# Worked example: the density and minimum optical phonon frequency of crystals that contain selenium

In this example we consider 8 crystals that contain selenium. For each of them the density and minimum optical phonon frequency were calculated at the PBE level using ABINIT, and the results are collected in the following table.

```
crystal       structure  density (g/cm³)  min. optical phonon at Γ (cm⁻¹)
Li2Se      antifluorite            2.845                            272.9
MgZn2SeS2          P3m1            3.700                             54.7
ScSnSe2I          I-4m2            4.359                             26.2
BeCdSeS            P3m1            4.513                             76.9
TeSe5                C2            4.916                             47.5
MgHgTeSe            R3m            5.606                             35.5
CdHgSeS            P3m1            6.206                             29.5
ZnHgSe2            P3m1            6.514                             24.4
```

There is a general tendency for the density to be lower where the minimum optical phonon frequency is higher. The trend does not hold for TeSe5 and ScSnSe2I. Although the minimum optical phonon frequency of TeSe5 is higher (47.5 cm⁻¹ compared with 26.2 cm⁻¹), its density of 4.916 g/cm³ is higher than the 4.359 g/cm³ of ScSnSe2I. The minimum optical phonon frequency ranges from 24.4 cm⁻¹ for ZnHgSe2 to 272.9 cm⁻¹ for Li2Se.